## Films that contain manganese, maximum atomic spin moment and density of states near the Fermi level

The table lists maximum atomic spin moment and density of states near the Fermi level for 13 films that contain manganese, calculated with PBE in GPAW.

```
crystal            crystal structure                     film  max. spin moment of an atom (μB)  DOS within 0.2 eV of the Fermi level (states/eV per atom)
NbMnGe2Sn2(100)                    –   8 Å, Sn at the surface                             2.374                                                        0.7
Mn3Zn2Al(110)                 P4/mmm                    3.9 Å                             3.651                                                        0.9
BaMnCoAs2(100)                 I-4m2                    4.0 Å                             3.368                                                        0.7
MnCoSb(110)             half-Heusler                   10.3 Å                             3.439                                                        0.8
Mn3Al5Fe2Ge5(100)                  –  10 Å, Fe at the surface                             2.272                                                        0.5
MnPtSb(110)             half-Heusler                    8.8 Å                             3.876                                                        0.4
MnZn3O4(10-10)                     –  11 Å, Mn at the surface                             4.175                                                        0.1
Mn2ZnAl(110)                  P4/mmm                    7.7 Å                             3.138                                                        0.9
MnFeSe2(11-20)                 P-3m1                    3.8 Å                             3.976                                                        1.1
TaMn(100)                       Cmmm                   11.1 Å                             3.424                                                        0.8
Mn2CdO3(110)                       –   9 Å, Cd at the surface                             3.975                                                        0.5
NbMnP(010)                      Pnma                    3.6 Å                             1.891                                                        0.8
Nb3Mn2(110)                        –  12 Å, Mn at the surface                             3.355                                                        1.2
```

For these crystals, maximum atomic spin moment and density of states near the Fermi level are not related in any evident way. Although BaMnCoAs2(100) and Nb3Mn2(110) are nearly equal in maximum atomic spin moment, at 3.368 μB and 3.355 μB, their density of states near the Fermi level differs clearly, at 0.7 states/eV per atom and 1.2 states/eV per atom. Of the crystals listed, Nb3Mn2(110) has the highest density of states near the Fermi level and MnZn3O4(10-10) the lowest.